For this exercise we took 13 films that contain iridium and calculated their surface energy and mean nearest-neighbour distance with MACE-MPA-0, using MACE 0.3.16. The results are in the table.

```
crystal         crystal structure    film  surface energy (J/m²)  mean nearest-neighbour distance (Å)
NiIrSn4(101)               P4/mmm   7.2 Å                    0.6                               2.7110
Sc2PtIr(110)               P4/mmm   4.5 Å                    1.3                               2.6896
PtIr(100)                    C2/m  18.0 Å                    2.0                               2.6881
Pt2Ir(001)                   Immm   4.2 Å                    2.0                               2.6790
Ir3W(10-10)              P6_3/mmc   9.5 Å                    2.9                               2.6612
Rh2Ir(11-20)            CdI2 type   6.8 Å                    2.6                               2.6343
Pt4Ir(001)                   I4/m   3.9 Å                    2.0                               2.6311
IrRu2(100)                   Immm   6.8 Å                    2.9                               2.6172
Ni2CuIr(110)                 Pmmm   6.4 Å                    1.8                               2.5502
IrRu(110)                  P4/mmm   3.8 Å                    2.8                               2.5335
IrGe(010)                    Pnma   7.1 Å                    1.4                               2.4138
CoIrSi4(11-20)               R-3m   5.8 Å                    1.5                               2.3145
ZnIr2B2(101)               I4/mmm   8.6 Å                    1.9                               2.1569
```

Of all the crystals, NiIrSn4(101) had the largest mean nearest-neighbour distance (2.7110 Å), while ZnIr2B2(101) had the smallest (2.1569 Å). We also compared the surface energy with the mean nearest-neighbour distance, but in this table the two showed no clear relation.